Using MACE, we computed the formation energy and volume per atom of 7 crystals of space group Pmm2 at the MACE-MPA-0 level. The results are listed in the table.

| crystal | formation energy (eV/atom) | volume per atom (Å³) |
|---|---|---|
| Ta2SiC | -0.18 | 14.49 |
| GeSn3O8 | -1.78 | 11.86 |
| NiRu3 | 0.09 | 13.19 |
| Zr3SiO8 | -3.14 | 11.35 |
| Ba3Sn4PbO12 | -2.13 | 14.48 |
| Nb3Ge4Sn | 0.17 | 20.62 |
| Si2Ge3SnPbC | 0.31 | 22.19 |

The volume per atom ranges from 11.35 Å³ for Zr3SiO8 to 22.19 Å³ for Si2Ge3SnPbC. A larger volume per atom is, for most of the crystals, accompanied by a higher formation energy. Comparing Ta2SiC and NiRu3 shows a deviation from this behaviour, since Ta2SiC combines a larger volume per atom (14.49 Å³ against 13.19 Å³) with a formation energy that is lower (-0.18 eV/atom against 0.09 eV/atom). Although the volume per atom is almost identical for Ta2SiC (14.49 Å³) and Ba3Sn4PbO12 (14.48 Å³), the formation energy differs markedly, at -0.18 eV/atom and -2.13 eV/atom, respectively.